Formation energy, mean nearest-neighbour distance, bulk modulus and shear modulus of crystals that contain phosphorus

The table lists the formation energy, mean nearest-neighbour distance, bulk modulus and shear modulus of 16 crystals that contain phosphorus. All values were calculated with PET-OMAD-S in UPET 0.3.1.

```
crystal,formation energy (eV/atom),mean nearest-neighbour distance (Å),bulk modulus (GPa),shear modulus (GPa)
B12Bi2SbAs3P6 (Pm),0.03,2.0289,136,95.76
CuGeP2 (I-42d),-0.05,2.2585,91,20.03
Ga2In2Sb3P (R3m),-0.07,2.5852,47,20.97
Li2PbAsP (P4mm),-0.09,2.5910,42,9.92
CdGeP2 (I-42d),-0.10,2.3861,72,33.31
In3SbP2 (C222),-0.13,2.6000,55,25.43
Si2BP (I-42d),-0.19,2.0766,118,83.99
GaIn5P6 (P31m),-0.23,2.4663,66,31.52
Al3Ga3Sb2As3P (Cm),-0.29,2.4482,62,34.94
Al2GaIn2As3P2 (Pm),-0.32,2.4425,65,32.27
Ga3As2P (P3m1),-0.33,2.4019,68,38.69
Al2Pt4P3I3 (P3m1),-0.35,2.4654,76,21.99
Al4InP5 (R3m),-0.48,2.3800,78,38.78
Al3AsP2 (Imm2),-0.52,2.3808,78,40.03
Al6As2PN3 (P31m),-0.59,2.0442,106,37.42
Al2GaP2N (I-4m2),-0.60,2.1549,108,58.40
```

The bulk modulus mostly runs against the mean nearest-neighbour distance. A larger mean nearest-neighbour distance usually comes with a lower bulk modulus. Compare GaIn5P6 with Al3Ga3Sb2As3P. With 2.4663 Å against 2.4482 Å, GaIn5P6 has the larger mean nearest-neighbour distance. Its bulk modulus, however, is higher, at 66 GPa against 62 GPa. The mean nearest-neighbour distance is largest for In3SbP2, at 2.6000 Å, and smallest for B12Bi2SbAs3P6, at 2.0289 Å.

These are calculated crystals, and the calculations do not show that all of them can be made. Some have never existed outside of paper.